Calculations with r2SCAN+rVV10 in the unnamed plane-wave code were made for 8 crystals that contain hydrogen, and the effective electron mass, volume per atom, effective hole mass and minimum direct gap obtained from them are listed below.

| crystal | structure | electron mass (mₑ) | volume per atom (Å³) | hole mass (mₑ) | minimum direct gap (eV) |
|---|---|---|---|---|---|
| ZnPb2H6 | P2_1/c | 0.31 | 14.50 | 0.4 | 1.75 |
| RbKAl2H8 | Cmmm | 0.41 | 11.84 | 0.9 | 3.12 |
| TaNbH2O6 | R-3 | 0.56 | 8.87 | 0.8 | 3.09 |
| PbHCl2 | P2_1/c | 0.75 | 25.70 | 1.2 | 1.66 |
| H3C4S2NO | P-1 | 0.95 | 12.05 | 0.8 | 1.32 |
| H4SeC7 | Pbca | 2.43 | 11.26 | 1.5 | 2.68 |
| H8Se3C16 | P2_12_12_1 | 2.97 | 11.61 | 3.6 | 2.89 |
| H8C16S3 | P2_12_12_1 | 3.58 | 10.99 | 4.3 | 3.04 |

As a tendency, the minimum direct gap decreased across the table as the volume per atom increased. One exception was RbKAl2H8: its volume per atom was larger than that of H4SeC7 (11.84 Å³ against 11.26 Å³), yet its minimum direct gap, 3.12 eV, was larger than the 2.68 eV of H4SeC7. The values of the volume per atom spanned the range between TaNbH2O6, with 8.87 Å³, and PbHCl2, with 25.70 Å³. For RbKAl2H8 and H3C4S2NO, the volume per atom was almost the same (11.84 Å³ and 12.05 Å³), while the minimum direct gap was not (3.12 eV and 1.32 eV). Such calculations left open whether all these crystals could be made. Some of them had never existed except on paper.